We ran LDA in CP2K on 14 crystals of space group Cm that contain carbon. What came out is the formation energy and mean nearest-neighbour distance you see in the table.

<table>
<tr><th>crystal</th><th>formation energy (eV/atom)</th><th>mean nearest-neighbour distance (Å)</th></tr>
<tr><td>Sb6Se5C5</td><td>0.84</td><td>2.150</td></tr>
<tr><td>SnC7</td><td>0.76</td><td>1.518</td></tr>
<tr><td>GeSnC2</td><td>0.64</td><td>1.998</td></tr>
<tr><td>Si7Ge3C2</td><td>0.52</td><td>2.107</td></tr>
<tr><td>Si4GeSnPbC5</td><td>0.51</td><td>1.977</td></tr>
<tr><td>SiGe2C</td><td>0.50</td><td>2.002</td></tr>
<tr><td>Si4GeSn2C5</td><td>0.42</td><td>1.971</td></tr>
<tr><td>Si5Ge3PbC3</td><td>0.40</td><td>2.040</td></tr>
<tr><td>Si5Ge4PbC2</td><td>0.35</td><td>2.113</td></tr>
<tr><td>Si5GeSnC5</td><td>0.24</td><td>1.936</td></tr>
<tr><td>Si2C</td><td>0.24</td><td>1.846</td></tr>
<tr><td>Si5GeC4</td><td>0.19</td><td>1.828</td></tr>
<tr><td>Si5Ge2C3</td><td>0.15</td><td>1.973</td></tr>
<tr><td>Al8SiGe2C3</td><td>0.15</td><td>2.126</td></tr>
</table>

Split the table. The 11 crystals that contain silicon have a mean formation energy of 0.33 eV/atom. The others have 0.75 eV/atom. The formation energy doesn't tell you much about the mean nearest-neighbour distance here. They aren't related in any clear way.